**Volume per atom, formation energy and density of crystals that contain ruthenium**

The table lists volume per atom, formation energy and density for 8 crystals that contain ruthenium. All values were calculated with PBE in CP2K.

```
crystal     structure  volume per atom (Å³)  formation energy (eV/atom)  density (g/cm³)
NbRu        CsCl type                15.960                     -0.1491            10.09
IrRu5             R32                13.883                     -0.0387            13.91
Ru2W2Si7Ge         Pm                13.819                     -0.2625             8.40
TiNbRu2O8        P2/m                11.137                     -1.8586             5.85
RuRe             R-3m                14.430                      0.0532            16.53
NiRu3Si8         Pmmm                14.646                     -0.2807             5.54
LaRu2          P6/mmm                23.080                      0.0423             8.18
NiRuSi2        Pmn2_1                13.050                     -0.5672             6.87
```

The largest volume per atom belongs to LaRu2, at 23.080 Å³. The smallest belongs to TiNbRu2O8, at 11.137 Å³. The volume per atom and the formation energy tend to rise together. Crystals with a larger volume per atom mostly have a higher formation energy. NbRu goes against this trend. Its volume per atom is larger than that of RuRe, 15.960 Å³ against 14.430 Å³. Yet its formation energy is lower, -0.1491 eV/atom against 0.0532 eV/atom.